## Comparing point defects in crystals that contain oxygen by maximum atomic spin moment and maximum gap near the Fermi level

Below you will find 10 point defects in crystals that contain oxygen. Their maximum atomic spin moment and maximum gap near the Fermi level were calculated with PBE+D3(BJ), and GPAW was the program used. The structures used here were relaxed beforehand with a different method, PBE.

| crystal | crystal structure | defect | max. spin moment of an atom (μB) | max. gap near the Fermi level (eV) |
|---|---|---|---|---|
| BaBe3O4 | P-62c | Cl-doped, cell of 64 atoms | 0.032 | 3.4 |
| Li6ZnO4 | P4_2/nmc | H interstitial, cell of 45 atoms | 0.158 | 2.8 |
| CsLiH4SO5 | Cm | H vacancy (site 2 of 3), cell of 23 atoms | 0.161 | 4.2 |
| AlInO3 | P6_3/mmc | In vacancy, cell of 29 atoms | 0.200 | 2.2 |
| ZnGa2O4 | spinel | 12.5% N | 0.222 | 1.6 |
| GaInCu2O4 | P-3m1 | In vacancy, cell of 31 atoms | 0.228 | 0.3 |
| Ca4ZnO5 | I4/m | 8.33% Ga | 0.231 | 1.6 |
| ZnCO3 | R-3c | Sb-doped, cell of 40 atoms | 0.304 | 3.0 |
| SnO2 | P4_2/mnm | Sn vacancy, cell of 23 atoms | 0.406 | 0.9 |
| RbBe2BO3F2 | R32 | B vacancy, cell of 35 atoms | 0.514 | 4.6 |

Comparing maximum atomic spin moment and maximum gap near the Fermi level in this table, no clear relation between the two appears.